## Calculated volume per atom, density and formation energy of crystals of space group P2_13

The table lists the volume per atom, density and formation energy of 9 crystals of space group P2_13. The values were calculated with PET-OMat-S in UPET. The mean atomic mass is not a calculated result. It follows from the chemical formula.

```
crystal,mean atomic mass (u),volume per atom (Å³),density (g/cm³),formation energy (eV/atom)
BaPtAs,135.78,26.56,8.5,-0.9834
GaHg,135.16,23.46,9.6,0.0916
BaPtSi,120.17,25.45,7.8,-0.8803
PdSbTe,118.59,24.36,8.1,-0.3779
NiAsSe,70.86,16.85,7.0,-0.2905
AlRu,64.03,14.08,7.5,-0.4553
GaFe,62.78,13.25,7.9,-0.0589
AlNi,42.84,12.29,5.8,-0.6385
CrSi,40.04,12.07,5.5,-0.2902
```

The density ranges from 5.5 g/cm³ for CrSi to 9.6 g/cm³ for GaHg. The table shows a tendency. The higher the mean atomic mass, the higher the density, in most cases. NiAsSe goes against this tendency when set beside GaFe. Its mean atomic mass is higher (70.86 u against 62.78 u). Its density is lower (7.0 g/cm³ against 7.9 g/cm³). The density of NiAsSe is below that of GaFe, even though NiAsSe has the heavier atoms. This follows from the volume per atom. For NiAsSe it is 16.85 Å³, and for GaFe it is 13.25 Å³. The larger volume more than makes up for the higher mass.